### A table of crystals that contain hydrogen: formation energy and band gap

Using PBEsol in VASP 6.6.1, we calculated the formation energy and band gap of 9 crystals that contain hydrogen, and the results are collected in the table below. The figure for mean atomic mass is no product of the calculations: the formula fixes it.

```
crystal,formation energy (eV/atom),band gap (eV),mean atomic mass (u)
Ca2MgAs2H4O10 (P-1),-1.9522,3.928,22.0
GaHO2 (Pnnm),-1.6735,3.455,25.7
Zn2AsHO5 (P-1),-1.3877,2.419,31.9
InGe3H3O6 (R3m),-1.0247,2.134,33.2
LiAuH2O2 (Pm),-0.7837,0.000,39.7
CdAgHCO3 (P-6m2),-0.7361,1.564,40.2
In2NiH4 (I4/mmm),0.1280,0.000,41.8
CsAgH2 (R-3m),0.2740,0.229,60.7
HgPb2H6 (I4/mmm),0.4292,0.000,69.0
```

The formation energy spans the range from −1.9522 eV/atom for Ca2MgAs2H4O10 to 0.4292 eV/atom for HgPb2H6. Without exception, the crystals fall in the same sequence whether they are ordered by mean atomic mass or by formation energy. A mean formation energy of −1.2596 eV/atom for the 6 crystals that contain oxygen compares with 0.2771 eV/atom for all the others.